For 12 crystals that contain sulfur, we worked out the minimum direct gaps. The method was PBEsol, and the program was Quantum ESPRESSO. The table shows the values. We did not calculate the mean atomic mass. It comes directly from the formula of each crystal.

```
crystal           mean atomic mass (u)  minimum direct gap (eV)
Mg3Hg2SeS4 (R3m)                    68                     0.18
LiInS2 (P3m1)                       46                     0.63
CdSiCS (P3m1)                       46                     0.76
Pb2SeS (P-4m2)                     131                     0.82
Zr2SN2 (Immm)                       49                     1.63
AlGaS3 (R32)                        39                     1.65
Ba2SO (R-3m)                        81                     1.99
TiSO5 (Pnma)                        23                     2.21
Mg2CdS3 (I-4m2)                     43                     2.34
SrSO3 (P2_1/m)                      34                     4.33
Cs2MgS2O6 (R-3m)                    41                     4.82
BeS (wurtzite)                      21                     5.02
```

BeS has the largest minimum direct gap in the table, at 5.02 eV. Mg3Hg2SeS4 has the smallest minimum direct gap, at 0.18 eV. Crystals with a larger minimum direct gap mostly have a lower mean atomic mass. This is a trend, not a strict rule. Ba2SO does not fit the trend when compared with LiInS2. It has the larger minimum direct gap of the two (1.99 eV and 0.63 eV). However, its mean atomic mass is higher (81 u and 46 u). The same happens with Cs2MgS2O6 and TiSO5. Cs2MgS2O6 has a larger minimum direct gap than TiSO5, 4.82 eV compared with 2.21 eV. Its mean atomic mass is higher, though: 41 u compared with 23 u. 4 crystals in the table contain oxygen. Their mean minimum direct gap is 3.34 eV. The other crystals have a mean minimum direct gap of 1.63 eV.